## The lattice parameter a and density of crystals with the zinc-blende structure

This table gives calculated lattice parameter a and density for 7 crystals with the zinc-blende structure. The method is revPBE+D4, and the program is GPAW 26.7.0. The column of mean atomic masses is derived from the formulas rather than computed.

| crystal | a (Å) | density (g/cm³) | mean atomic mass (u) |
|---|---|---|---|
| GaF | 5.6114 | 3.33 | 44 |
| BeTe | 5.5808 | 5.22 | 68 |
| YN | 5.2195 | 4.81 | 51 |
| BeSe | 5.1136 | 4.37 | 44 |
| MnS | 4.9098 | 4.88 | 43 |
| BeS | 4.8096 | 2.45 | 21 |
| BAs | 4.7342 | 5.37 | 43 |

The largest lattice parameter a belongs to GaF (5.6114 Å), the smallest lattice parameter a to BAs (4.7342 Å). As a rule, though not without exceptions, a higher mean atomic mass goes with a larger lattice parameter a in this table. Compare YN with GaF: a higher mean atomic mass for YN (51 u against 44 u) comes with a smaller lattice parameter a (5.2195 Å against 5.6114 Å). In the series BeS 4.8096 Å, BeSe 5.1136 Å, BeTe 5.5808 Å, only one element changes, moving down its group, and each step raises the lattice parameter a.